Films that contain silver: work function and density of states near the Fermi level

This entry covers 9 films that contain silver. Their work function and density of states near the Fermi level were calculated with r2SCAN, using VASP 6.6.1.

| crystal | crystal structure | film | work function (eV) | DOS within 0.2 eV of the Fermi level (states/eV per atom) |
|---|---|---|---|---|
| Ag5Au4(110) | I4/mmm | 18.3 Å | 4.666 | 0.25 |
| Al3Cu2Ag(110) | P2/m | 7.1 Å | 4.455 | 0.25 |
| Cu2Ag3(101) | P4/nmm | 11.2 Å | 4.239 | 0.27 |
| Cu2Ag(10-10) | P-3m1 | 11.7 Å | 4.454 | 0.28 |
| BaAg2Ge2(100) | I4/mmm | 6.8 Å | 3.650 | 0.42 |
| Ag2Pd3Sn(010) | C2/m | 8.3 Å | 4.559 | 0.43 |
| Ag2O(11-20) | CdI2 type | 7.7 Å | 5.140 | 0.80 |
| YAg(110) | CsCl type | 10.1 Å | 3.339 | 0.83 |
| AgW2(001) | Fmmm | 6.9 Å | 5.683 | 0.92 |

The work function ranges from 3.339 eV for YAg(110) to 5.683 eV for AgW2(001). In this set, the work function does not follow the density of states near the Fermi level in any clear way.